Computed density and shear modulus for crystals that contain tin

We calculated the density and shear modulus of 9 crystals that contain tin with SevenNet-0+D3(BJ), using SevenNet 0.13.0, and the results are given below. The mean atomic mass was not a calculated result but followed from the formula.

| crystal | structure | density (g/cm³) | mean atomic mass (u) | shear modulus (GPa) |
|---|---|---|---|---|
| SnSiO4 | F-43m | 2.57 | 35.13 | 23.3 |
| SnSiO4 | C222_1 | 3.74 | 35.13 | 15.7 |
| ZrSnS4 | P2/m | 4.29 | 56.36 | 17.7 |
| GeSn2Se6 | C2/m | 5.85 | 87.10 | 10.9 |
| SiSn3O8 | P2 | 6.45 | 42.68 | 86.3 |
| Zr2SnPbO8 | Cmm2 | 6.65 | 53.03 | 68.7 |
| BaSnO3 | cubic perovskite | 7.01 | 60.81 | 84.6 |
| Hf4SiGeSn2O16 | Pmmm | 7.86 | 54.50 | 95.0 |
| SiSnPb2O8 | Cmm2 | 7.96 | 57.43 | 69.6 |

Crystals with a higher shear modulus mostly had a higher density as well. One exception was SnSiO4 (F-43m): its shear modulus was higher than that of GeSn2Se6 (23.3 GPa against 10.9 GPa), yet its density was lower (2.57 g/cm³ against 5.85 g/cm³). At the top of the range in shear modulus stood Hf4SiGeSn2O16 with 95.0 GPa, and at the bottom GeSn2Se6 with 10.9 GPa.